This data set lists the bulk modulus, elastic constant C13 and maximum zone-centre phonon frequency without LO shift of 12 crystals of space group I4_1/amd, all calculated with MACE-MPA-0 in MACE.

| crystal | bulk modulus (GPa) | C13 (GPa) | max. phonon at Γ, no LO shift (cm⁻¹) |
|---|---|---|---|
| CaLi4N2 | 61 | 30.32 | 764.3 |
| MnZnO2 | 170 | 147.52 | 406.1 |
| Sn | 46 | 26.65 | 109.3 |
| Sc2N | 113 | 74.69 | 442.6 |
| CaZnO2 | 122 | 98.60 | 470.5 |
| SrLi4N2 | 50 | 22.67 | 694.5 |
| VWSi4 | 236 | 125.00 | 385.4 |
| YBiO4 | 98 | 79.24 | 599.7 |
| SnO2 | 120 | 88.74 | 617.9 |
| NaLuO2 | 101 | 57.64 | 427.8 |
| BaLi4N2 | 45 | 20.48 | 630.9 |
| NbWSi4 | 249 | 134.80 | 402.2 |

The elastic constants C13 and bulk moduli in the table broadly rise together, so that a crystal with a higher elastic constant C13 usually also has a higher bulk modulus. An example that runs the other way is MnZnO2, whose elastic constant C13 of 147.52 GPa is higher than the 125.00 GPa of VWSi4, while its bulk modulus, 170 GPa, is lower than the 236 GPa found for VWSi4.

For the 3 crystals that contain lithium, the mean elastic constant C13 comes to 24.49 GPa, against 92.54 GPa for the other entries. The elastic constant C13 decreases throughout the series CaLi4N2 30.32 GPa, SrLi4N2 22.67 GPa, BaLi4N2 20.48 GPa, in which only one element changes, going down its group. The elastic constant C13 is highest for MnZnO2, with 147.52 GPa, and lowest for BaLi4N2, with 20.48 GPa.